# Crystals of space group P-6m2 and their calculated minimum optical phonon frequency and elastic constant C13

The table below lists the minimum optical phonon frequency and elastic constant C13 of 10 crystals of space group P-6m2, all of which were calculated with PET-OMat-S in UPET 0.3.1.

| crystal | min. optical phonon at Γ (cm⁻¹) | C13 (GPa) |
|---|---|---|
| TiNb3N4 | 125.9 | 136 |
| Ti4MoN5 | 111.3 | 122 |
| Cr2WN3 | 102.9 | 69 |
| Ti6GaPb | 96.0 | 73 |
| Li2NbZnO4 | 55.8 | 60 |
| CoCu2Ag | 54.2 | 83 |
| LiTaNCl | 16.4 | 10 |
| TiCo6Si3Ge3 | -71.1 | 104 |
| K3Li3Bi2 | -71.5 | 7 |
| Ir4SiGe | -117.2 | 164 |

Comparing the minimum optical phonon frequency with the elastic constant C13, we find no consistent pattern in these data. For the 4 crystals that contain nitrogen, the mean minimum optical phonon frequency is 89.1 cm⁻¹, and for all other crystals in the table it is -9.0 cm⁻¹. At the upper end of the minimum optical phonon frequency values stands TiNb3N4 with 125.9 cm⁻¹, and at the lower end stands Ir4SiGe with -117.2 cm⁻¹. TiCo6Si3Ge3 and K3Li3Bi2 have nearly the same minimum optical phonon frequency, -71.1 cm⁻¹ and -71.5 cm⁻¹, but clearly different values of elastic constant C13, namely 104 GPa and 7 GPa.

For the phonon frequencies tabulated below, a negative sign marks an imaginary frequency. Such a frequency signals that the structure, in the form used for the calculation, is not stable.